Calculated minimum direct gap and mean nearest-neighbour distance of crystals of three elements

For 13 crystals of three elements, the minimum direct gap and mean nearest-neighbour distance were calculated with r2SCAN using GPAW, and the values are given below. The values of mean atomic mass were obtained from the formula, not from the calculations.

| crystal | minimum direct gap (eV) | mean atomic mass (u) | mean nearest-neighbour distance (Å) |
|---|---|---|---|
| SiCO4 (F-43m) | 6.304 | 17.35 | 1.403 |
| CaAl2S4 (I-4) | 4.664 | 31.75 | 2.335 |
| NaBeAs (P6_3/mmc) | 1.969 | 35.64 | 2.516 |
| Be4Se3S (P-43m) | 3.065 | 38.13 | 2.178 |
| KCdF3 (cubic perovskite) | 5.691 | 41.70 | 2.375 |
| CdRh2O4 (spinel) | 1.203 | 54.60 | 2.081 |
| Ga4InP5 (I-4) | 1.969 | 54.86 | 2.391 |
| ScAlAs2 (P-4m2) | 1.657 | 55.45 | 2.521 |
| TaClO2 (P4/mmm) | 2.614 | 62.10 | 2.067 |
| ZnHgS2 (R3m) | 0.825 | 82.52 | 2.385 |
| RbCdBr3 (P6_3mc) | 3.440 | 87.52 | 2.986 |
| YGaSb2 (P3m1) | 0.612 | 100.54 | 2.754 |
| Cs2IBr (P4/mmm) | 4.569 | 118.16 | 3.792 |

Crystals with a larger mean nearest-neighbour distance tend to have a higher mean atomic mass as well. Against the trend, a larger mean nearest-neighbour distance is found for NaBeAs than for TaClO2 (2.516 Å and 2.067 Å), whereas the mean atomic mass of NaBeAs is lower: 35.64 u, compared with 62.10 u. The mean nearest-neighbour distance ranges from 1.403 Å for SiCO4 to 3.792 Å for Cs2IBr.